# Point defects in crystals that contain tin: change in volume per atom, distance to the site's neighbours and maximum gap near the Fermi level

We consider here 12 point defects in crystals that contain tin, whose change in volume per atom, distance to the site's neighbours and maximum gap near the Fermi level were computed with PBE in VASP and are listed in the table that follows.

| crystal | crystal structure | defect | change in volume (%) | mean distance to neighbours (Å) | max. gap near the Fermi level (eV) |
|---|---|---|---|---|---|
| CaSnF6 | R-3 | Ga-doped, cell of 32 atoms | -0.5 | 1.9187 | 5.15 |
| LiSn2BiO6 | R3 | Zn-doped, cell of 40 atoms | -5.3 | 2.0265 | 2.51 |
| Si5SnC6 | P31m | Al-doped, cell of 36 atoms | 0.9 | 2.0235 | 2.46 |
| Na6Sn2S7 | C2/c | Nb-doped, cell of 30 atoms | -0.3 | 2.3227 | 1.98 |
| HfSnO4 | Cmmm | Sb-doped, cell of 24 atoms | 1.1 | 2.1220 | 1.26 |
| Cs4SnS4 | P-43m | Cl-doped, cell of 36 atoms | 4.2 | 3.4452 | 0.93 |
| SiSn3O8 | Cmmm | F-doped, cell of 24 atoms | 3.6 | 2.1985 | 0.52 |
| GeSnTeSe | R3m | 14.3% Br | 1.2 | 3.1675 | 0.46 |
| MgSnAs2 | I-42d | In-doped, cell of 32 atoms | 0.0 | 2.6663 | 0.43 |
| Sn4SeS7 | R3m | 14.3% As | 0.8 | 2.7439 | 0.32 |
| TiNiSn | I-4m2 | Au-doped, +0.75% biaxial strain in the (001) plane, cell of 24 atoms | 1.5 | 2.7064 | 0.31 |
| Si6Ge5Sn | Cm | O-doped, cell of 24 atoms | -0.8 | 2.5267 | 0.24 |

A larger distance to the site's neighbours tends to go with a smaller maximum gap near the Fermi level in this table. Compare Cl-doped Cs4SnS4 with O-doped Si6Ge5Sn. With 3.4452 Å against 2.5267 Å, Cl-doped Cs4SnS4 has a larger distance to the site's neighbours, yet its maximum gap near the Fermi level of 0.93 eV is larger than the 0.24 eV of O-doped Si6Ge5Sn. No crystal in the table exceeds Ga-doped CaSnF6 in maximum gap near the Fermi level (5.15 eV), and none falls below O-doped Si6Ge5Sn (0.24 eV).